A table of elastic constant C12 and elastic constant C13 for crystals of space group P-6

Here we present elastic constant C12 and elastic constant C13 for 9 crystals of space group P-6, all calculated with PBEsol in VASP 6.6.1.

```json
[
  {"crystal": "Ta2MoN3", "C12 (GPa)": 261, "C13 (GPa)": 200},
  {"crystal": "Pd6SiGe2", "C12 (GPa)": 154, "C13 (GPa)": 166},
  {"crystal": "Ta2NbN3", "C12 (GPa)": 222, "C13 (GPa)": 166},
  {"crystal": "Ta2VN3", "C12 (GPa)": 226, "C13 (GPa)": 148},
  {"crystal": "Ca3Ag3SbP2", "C12 (GPa)": 43, "C13 (GPa)": 45},
  {"crystal": "Ca3Ag3BiP2", "C12 (GPa)": 42, "C13 (GPa)": 43},
  {"crystal": "La2Br3F3", "C12 (GPa)": 37, "C13 (GPa)": 43},
  {"crystal": "La2Br3Cl3", "C12 (GPa)": 18, "C13 (GPa)": 30},
  {"crystal": "La2I3Br3", "C12 (GPa)": 14, "C13 (GPa)": 27}
]
```

Among these crystals, Ta2MoN3 has the highest elastic constant C12 (261 GPa) and La2I3Br3 the lowest (14 GPa). Crystals with a higher elastic constant C12 tend to have a higher elastic constant C13 as well. Compare Ta2VN3 and Pd6SiGe2: the elastic constant C12 is higher for Ta2VN3 (226 GPa against 154 GPa), while the elastic constant C13 of Ta2VN3 is lower (148 GPa against 166 GPa). The mean elastic constant C12 comes to 236 GPa across the 3 crystals that contain tantalum, and to 51 GPa across the others.